UPET was used with PET-OMat-S to calculate density and mean nearest-neighbour distance. The calculations cover 7 crystals that contain strontium. The table below gives the results. Mean atomic masses are taken from the chemical formulas. They are not outputs of the calculations.

```
crystal,structure,mean atomic mass (u),density (g/cm³),mean nearest-neighbour distance (Å)
Sr2PdPt3,R-3m,144.5,11.7,2.945
SrSnS3,R3m,60.5,4.1,2.771
SrAgOF,P4/nmm,57.6,6.0,2.490
Sr2HfSnO6,I4/m,56.8,6.8,2.188
Sr2HfNbO6,P4/mmm,54.3,6.5,2.224
SrCu2O2,I4_1/amd,49.3,5.5,1.974
Sr2NiMoO6,Fm-3m,42.6,5.6,2.113
```

As a rule, the mean atomic mass is higher in crystals whose mean nearest-neighbour distance is larger. Compare Sr2HfNbO6 with Sr2HfSnO6. The mean nearest-neighbour distance is 2.224 Å for Sr2HfNbO6 and 2.188 Å for Sr2HfSnO6, so it is larger for Sr2HfNbO6. The mean atomic mass is 54.3 u for Sr2HfNbO6 and 56.8 u for Sr2HfSnO6, which is lower for Sr2HfNbO6. The mean nearest-neighbour distance is largest for Sr2PdPt3 (2.945 Å) and smallest for SrCu2O2 (1.974 Å).